Calculated values of bulk modulus and mean nearest-neighbour distance for a set of elemental crystals

This table collects 8 elemental crystals. Their bulk modulus and mean nearest-neighbour distance were calculated with SIESTA 5.4.2 at the LDA level.

```
crystal       bulk modulus (GPa)  mean nearest-neighbour distance (Å)
Si (R-3)                    85.2                               2.3552
Si (Cmcm)                   82.0                               2.3359
Ge (Pm-3m)                  78.3                               2.6731
Ge (diamond)                68.0                               2.4546
Sb (Pm-3m)                  66.0                               3.0722
Te (Pm-3m)                  60.4                               3.1638
Se (P3_121)                 45.8                               2.5085
Mg (hcp)                    42.1                               3.1172
```

The bulk modulus mostly runs against the mean nearest-neighbour distance: when the mean nearest-neighbour distance is larger, the bulk modulus is usually lower. An example that goes the other way: the mean nearest-neighbour distance of Sb (3.0722 Å) is larger than that of Se (2.5085 Å), and still Sb has a higher bulk modulus, 66.0 GPa compared with 45.8 GPa. Among the crystals in the table, Si (R-3) has the highest bulk modulus at 85.2 GPa, and Mg has the lowest at 42.1 GPa.